**Calculated effective electron mass, band gap and effective hole mass for crystals that contain lithium**

This table covers 9 crystals that contain lithium. Listed are effective electron mass, band gap and effective hole mass, calculated at the r2SCAN level with VASP.

```
crystal  structure  electron mass (mₑ)  band gap (eV)  hole mass (mₑ)
RbLi2Sb    Heusler                 0.4            1.6           0.267
LiBrO3         R3m                 0.8            4.2           1.053
Na3LiI4      P-43m                 0.4            4.5           1.374
Li4MgP2       R-3m                 0.2            1.2           0.795
LiNbS3         R3c                 0.8            1.1           0.820
LiAsSe2        R3m                 0.2            0.8           0.467
LiPN2        I-42d                 0.4            4.4           1.210
LiTlCl3      Fm-3m                 0.3            1.1           0.594
Li4CdP2       R-3m                 0.5            0.9           0.650
```

In most pairs of crystals, the one with the larger effective hole mass also has the larger band gap. Compare Li4CdP2 and RbLi2Sb: Li4CdP2 has the larger effective hole mass (0.650 mₑ, 0.267 mₑ), yet its band gap of 0.9 eV is smaller than that of RbLi2Sb, 1.6 eV. Of all entries, Na3LiI4 shows the largest band gap and LiAsSe2 the smallest: 4.5 eV against 0.8 eV.